Below are 11 point defects in crystals that contain nitrogen, each with its maximum atomic spin moment and change in volume per atom as calculated with PBEsol in the unnamed plane-wave code.

```
crystal   crystal structure                                            defect  max. spin moment of an atom (μB)  change in volume (%)
InN                wurtzite                                          6.25% Mn                              2.96                −1.744
Hf3N4                 I-43d                        Cr-doped, cell of 28 atoms                              1.76                −0.874
TaWMo2N4              P-6m2                        Mn-doped, cell of 32 atoms                              2.68                −0.381
Li2MnN2               P-3m1                                           4.17% C                              2.47                 0.324
Hf3Ge3N8               Imm2                                           3.12% C                              0.33                 0.574
Ge3N4                  P31c                         V-doped, cell of 28 atoms                              0.74                 0.680
Mg3BN3             P6_3/mmc                                          16.7% Ge                              0.18                 2.011
AlN                wurtzite  6.25% Pb, +1% biaxial strain in the (0001) plane                              0.17                 2.533
GaN                wurtzite                        Te-doped, cell of 36 atoms                              0.14                 3.250
CN                     Pnnm                        Se-doped, cell of 64 atoms                              0.29                 3.399
AgBC4N4               P-43m                        Zn-doped, cell of 40 atoms                              0.14                 5.022
```

The change in volume per atom ranges from −1.744 % for InN with 6.25% Mn up to 5.022 % for Zn-doped AgBC4N4. Crystals with a larger change in volume per atom mostly have a smaller maximum atomic spin moment. Se-doped CN and AlN with 6.25% Pb go against this. Se-doped CN has the larger change in volume per atom, 3.399 % to 2.533 %, while its maximum atomic spin moment of 0.29 μB is larger than the 0.17 μB of AlN with 6.25% Pb.